Volume per atom and density of states near the Fermi level of crystals that contain cobalt

We use VASP with AM05 to calculate the volume per atom and density of states near the Fermi level of 14 crystals that contain cobalt. The table shows the results.

```
crystal             structure  volume per atom (Å³)  DOS within 0.2 eV of the Fermi level (states/eV per atom)
CoPdO2                   R-3m                 10.05                                                      0.175
LaCoO3       cubic perovskite                 10.79                                                      0.861
MnCoNi2                 F-43m                 10.88                                                      1.607
CoNiP2                 P4/mmm                 10.92                                                      0.640
TiCo3              Cu3Au type                 11.10                                                      1.388
MnCo2Ge               Heusler                 11.27                                                      0.316
La2MnCoO6                 R-3                 11.32                                                      0.545
TaCo3              Cu3Au type                 11.49                                                      1.013
TiNbAl2Co4             P4/mmm                 12.35                                                      0.616
Mn2ZnCoGe2              P-6m2                 12.58                                                      0.600
MnCoPd2                  Pmmm                 13.31                                                      0.863
Nb3Co3Si2Ge               P-6                 13.35                                                      0.907
CoNiS2                   R-3m                 14.61                                                      0.820
VCoSe4                   Cmmm                 18.57                                                      0.837
```

At 1.607 states/eV per atom, the density of states near the Fermi level of MnCoNi2 is the highest density of states near the Fermi level in the table. The lowest density of states near the Fermi level belongs to CoPdO2, with 0.175 states/eV per atom. We find no clear connection between the density of states near the Fermi level and the volume per atom of these crystals. The 3 crystals that contain oxygen have a mean density of states near the Fermi level of 0.527 states/eV per atom, while the others average 0.873 states/eV per atom. Calculations of this kind do not show whether all of these crystals can be made, and some of them exist only on paper.